My calculations with PBEsol in VASP 6.6.1 gave the mean nearest-neighbour distance and effective hole mass of the 10 sheets that contain molybdenum shown in the table.

```
crystal      mean nearest-neighbour distance (Å)  hole mass (mₑ)
WMoS4                                       2.39             0.5
W3MoSe8                                     2.52             0.5
W2MoTe6                                     2.71             0.5
W2MoSe6                                     2.52             0.5
WMoSeS3                                     2.41             0.5
W2MoTe4Se2                                  2.62             0.5
W2MoTeSe2S3                                 2.45             0.5
WMo3Te2Se6                                  2.55             0.6
Mo2Se3S                                     2.45             0.6
Mo2TeSe3                                    2.55             0.7
```

As far as this table shows, the mean nearest-neighbour distance does not follow the effective hole mass in any obvious way. I found the largest mean nearest-neighbour distance for W2MoTe6, at 2.71 Å, while the smallest belongs to WMoS4, at 2.39 Å.